Calculated elastic constant C11, lattice parameter a and shear modulus across crystals with the Heusler structure

We calculated the elastic constant C11, lattice parameter a and shear modulus of 13 crystals with the Heusler structure. The method was SevenNet-0, and the program was SevenNet. The results fill the table below.

| crystal | C11 (GPa) | a (Å) | shear modulus (GPa) |
|---|---|---|---|
| Mn2FeIr | 222.7 | 5.92 | 42 |
| Mg2CdCu | 64.4 | 6.64 | 10 |
| TiTaW2 | 267.6 | 6.41 | 38 |
| LiCo2Si | 217.3 | 5.48 | 66 |
| TiBeCo2 | 238.5 | 5.59 | 72 |
| Co2CuSn | 186.1 | 5.95 | 28 |
| Mg2CdAu | 65.4 | 6.76 | 8 |
| CdFeCo2 | 204.2 | 5.96 | 41 |
| Al2CoRh | 211.9 | 5.88 | 43 |
| Al2CoCu | 161.4 | 5.80 | 23 |
| Fe2ReSi | 323.2 | 5.69 | 35 |
| AlFeCo2 | 228.8 | 5.70 | 61 |
| NbWMo2 | 314.6 | 6.41 | 41 |

The shear modulus ranges from 8 GPa for Mg2CdAu up to 72 GPa for TiBeCo2. There is a clear trend. A higher shear modulus tends to come with a smaller lattice parameter a. A few crystals may break it. The tendency does not hold for NbWMo2 and Al2CoCu. With 41 GPa against 23 GPa, NbWMo2 has the higher shear modulus, but with 6.41 Å against 5.80 Å, its lattice parameter a is larger.